# Results for point defects in crystals that contain oxygen: maximum shift of a host atom and defect formation energy

Below are 8 point defects in crystals that contain oxygen with their maximum shift of a host atom and defect formation energy, each calculated with PW91 using SIESTA.

```
crystal,crystal structure,defect,max. shift of a host atom (Å),defect formation energy (eV)
SnO2,P4_2/mnm,"Sn vacancy, cell of 23 atoms",0.1,6.232
TiO2,P4_2/mnm,"Ti vacancy, cell of 23 atoms",0.5,4.986
HfSnO4,Cmmm,"O vacancy (next to 1 Hf and 2 Sn), cell of 23 atoms",0.2,3.947
Ti3WO8,Cmmm,"Ti vacancy (site 1 of 2), cell of 23 atoms",0.2,3.924
KNa2AuO2,Pnnm,"K vacancy, cell of 23 atoms",0.2,2.816
LiPbIO,C2/m,"I interstitial, cell of 25 atoms",1.5,0.705
WMoO6,P4mm,"W-on-Mo antisite, cell of 32 atoms",0.0,-0.956
Mg2ZnCdO4,P3m1,"Mg-on-Cd antisite, cell of 32 atoms",0.2,-3.422
```

Across the table, the defect formation energy does not follow the maximum shift of a host atom in any obvious way.